**Distance to the site's neighbours and change in volume per atom for a set of point defects in crystals that contain cobalt**

Using Quantum ESPRESSO with PBE, we obtained the distance to the site's neighbours and change in volume per atom of 15 point defects in crystals that contain cobalt, listed below.

| crystal | crystal structure | defect | mean distance to neighbours (Å) | change in volume (%) |
|---|---|---|---|---|
| TiCo | CsCl type | Zn-doped, cell of 32 atoms | 2.618 | -0.81 |
| InCo3SnS2 | R-3m | Al-doped, cell of 28 atoms | 2.573 | -1.56 |
| CoNi3Si4 | R3 | Pt-doped, cell of 32 atoms | 2.524 | 2.41 |
| HfCo2Si2 | I4/mmm | 25% In | 2.484 | 9.10 |
| Co2CuS4 | spinel | 6.25% P | 2.247 | -0.17 |
| CoRu2Mo | P4/mmm | 25% Ti | 2.677 | -0.06 |
| VCoSi | I-4m2 | 25% Ni, −1% biaxial strain in the (001) plane | 2.346 | 0.52 |
| TiCoNiSi3 | R3m | Sc-doped, −1% biaxial strain in the (0001) plane, cell of 24 atoms | 2.663 | 0.95 |
| CoNi2S4 | I4_1/amd | Ag-doped, cell of 28 atoms | 2.414 | 4.22 |
| CoNiF4 | Cmmm | Cr-doped, cell of 24 atoms | 1.969 | 0.85 |
| CoRh | R-3m | Au-doped, cell of 32 atoms | 2.681 | 0.87 |
| Co2NiSi6 | Immm | 25% Cu | 2.397 | 2.17 |
| Al2CoRh | P4/mmm | 25% Zn | 2.614 | 3.26 |
| Al2CoNi | P4/mmm | Zn-doped, cell of 32 atoms | 2.561 | 1.17 |
| FeCoSi | P-3m1 | 25% Ga, −1.2% biaxial strain in the (0001) plane | 2.602 | 1.03 |

We find no clear connection between the change in volume per atom and the distance to the site's neighbours in this set.